This screening covered 9 germanium-doped crystals. Their distance to the site's neighbours and change in volume per atom were computed with PET-MAD-S 1.6+D3(BJ) in UPET 0.3.1 and are collected in the table.

| crystal | crystal structure | defect | mean distance to neighbours (Å) | change in volume (%) |
|---|---|---|---|---|
| InAlSb2 | P-4m2 | Ge-doped, cell of 32 atoms | 2.5276 | −1.36 |
| InAgSe2 | I-42d | Ge-doped, cell of 32 atoms | 2.4090 | −1.13 |
| Ga4AsP3 | Amm2 | Ge-doped, cell of 32 atoms | 2.3751 | 0.09 |
| Ga2AsP | Pm | Ge-doped, cell of 24 atoms | 2.3746 | 0.20 |
| In3AsP2 | Pmm2 | Ge-doped, cell of 24 atoms | 2.5658 | 0.20 |
| Al2InN3 | Cmc2_1 | Ge-doped, cell of 24 atoms | 1.8957 | 0.43 |
| Al4C3 | R-3m | Ge-doped, cell of 28 atoms | 2.0829 | 0.50 |
| Si3SnC4 | P3m1 | Ge-doped, cell of 32 atoms | 1.9864 | 0.85 |
| SrB2C2 | I4/mcm | Ge-doped, cell of 40 atoms | 1.8080 | 3.30 |

Crystals with a larger distance to the site's neighbours tend to have a smaller change in volume per atom, though not without exceptions. Compare Ge-doped In3AsP2 and Ge-doped InAgSe2. The distance to the site's neighbours of Ge-doped In3AsP2 (2.5658 Å) is larger than that of Ge-doped InAgSe2 (2.4090 Å), but the change in volume per atom of Ge-doped In3AsP2 (0.20 %) is larger than that of Ge-doped InAgSe2 (−1.13 %). The largest distance to the site's neighbours in the table, 2.5658 Å, is found for Ge-doped In3AsP2. At the other end, Ge-doped SrB2C2 has the smallest distance to the site's neighbours, 1.8080 Å. For the other crystals the mean distance to the site's neighbours is 2.3580 Å, whereas the 3 crystals that contain carbon average 1.9591 Å.